Calculated lattice parameter a, formation energy and minimum direct gap for crystals of space group R-3 that contain fluorine

Let's look at 8 crystals of space group R-3 that contain fluorine. We use the unnamed code with PBEsol to calculate their lattice parameter a, formation energy and minimum direct gap, and the table sums them up.

```
crystal,a (Å),formation energy (eV/atom),minimum direct gap (eV)
RbBiF6,7.825,-2.220,3.1
NbGaF6,6.298,-2.757,3.3
ZnSnF6,5.231,-2.427,3.8
GaInF6,5.173,-2.569,4.5
MgTiF6,5.442,-3.497,4.7
RbSbF6,7.742,-2.566,5.1
MgZrF6,5.648,-3.691,6.9
MgHfF6,5.632,-3.706,7.6
```

If we scan the lattice parameter a column, RbBiF6 comes out on top and GaInF6 ends up at the bottom. We find no clear link between lattice parameter a and formation energy across this table.